**Table of band gap and volume per atom for crystals that contain yttrium**

We calculated the band gap and volume per atom of 12 crystals that contain yttrium with PBEsol, using VASP 6.6.1. The results are listed below. Unlike the other columns, the mean atomic mass is fixed by the formula alone.

```
crystal        structure  band gap (eV)  mean atomic mass (u)  volume per atom (Å³)
LaYN2             P4/mmm            0.0                  64.0                  16.3
Y2Sc4AlIn3N10         C2            1.2                  43.5                  12.0
YSc3AlInP6          Pmm2            0.0                  46.0                  19.1
YCo2Pb2           I4/mmm            0.0                 124.2                  20.3
YScAlN3             Amm2            0.3                  33.8                  11.8
Y3TlSi             Pm-3m            0.0                  99.8                  29.9
LaYCd4Co4As4          Pm            0.0                  86.6                  17.8
YZn            rock salt            0.0                  77.1                  24.7
YAl3               Fm-3m            0.0                  42.5                  19.5
YIn3As2Br6          Fmmm            0.0                  88.6                  29.6
YSc2InO6             R32            2.2                  39.0                  12.3
YNiSi3              Cmmm            0.0                  46.4                  16.0
```

There is a tendency for the mean atomic mass to be higher when the volume per atom is larger. The tendency does not hold for YAl3 and LaYN2. Although YAl3 has a larger volume per atom (19.5 Å³ against 16.3 Å³), its mean atomic mass of 42.5 u is lower than the 64.0 u of LaYN2. Likewise, the mean atomic mass of YIn3As2Br6 is lower than that of YCo2Pb2 (88.6 u against 124.2 u), even though YIn3As2Br6 has the larger volume per atom, 29.6 Å³ against 20.3 Å³. The mean volume per atom is 13.8 Å³ among the 4 crystals that contain scandium and 21.8 Å³ among the rest.

The calculations do not tell us if every crystal here can be made. Some of them have not been made and exist only on paper.